### Films with (100) faces: ionisation energy, electron affinity and band gap

The following table collects ionisation energy, electron affinity and band gap for 6 films with (100) faces. These are calculated values, obtained with r2SCAN+D3(BJ) using the unnamed plane-wave code. Before these calculations, the structures had been relaxed with another method, r2SCAN.

| crystal | crystal structure | film | ionisation energy (eV) | electron affinity (eV) | band gap (eV) |
|---|---|---|---|---|---|
| SrBiIO2(100) | Cmcm | 8.8 Å | 5.745 | 4.380 | 1.4 |
| In5Sb2P3(100) | Imm2 | 8.6 Å | 5.159 | 3.792 | 1.4 |
| Sr2GaSbO6(100) | I4/m | 8.3 Å | 6.207 | 4.492 | 1.7 |
| SrBiClO2(100) | Cmcm | 8.5 Å | 5.988 | 3.933 | 2.1 |
| Cd3SeS2(100) | Imm2 | 6.3 Å | 6.025 | 3.966 | 2.1 |
| BaLi2GeS4(100) | I-42m | 10.0 Å | 6.360 | 3.648 | 2.7 |

Crystals with a larger band gap tend to have a higher ionisation energy as well. An exception is SrBiClO2(100). Its band gap (2.1 eV) is larger than that of Sr2GaSbO6(100) (1.7 eV), while its ionisation energy (5.988 eV) is lower than that of Sr2GaSbO6(100) (6.207 eV).